Calculated band gaps of crystals of space group P3m1 that contain phosphorus

The table lists the band gaps of 7 crystals of space group P3m1 that contain phosphorus, as calculated with LDA in Quantum ESPRESSO 7.5. The geometries used here come from a relaxation carried out beforehand with PBEsol. Unlike the other columns, the mean atomic mass is not calculated but taken from the formula.

| crystal | mean atomic mass (u) | band gap (eV) |
|---|---|---|
| Al2GaP3 | 36 | 1.436 |
| AlGa3AsP3 | 50 | 0.932 |
| AlGa2As2P | 58 | 0.824 |
| Ga2InP3 | 58 | 0.516 |
| AlIn3AsP3 | 67 | 0.428 |
| In4B2Sb3P3 | 78 | 0.000 |
| Al2In4Sb3P3 | 81 | 0.000 |

On the whole, a larger band gap goes together with a lower mean atomic mass in this table. Averaged over the 4 crystals that contain indium, the band gap is 0.236 eV. For the remaining crystals the mean is 1.064 eV.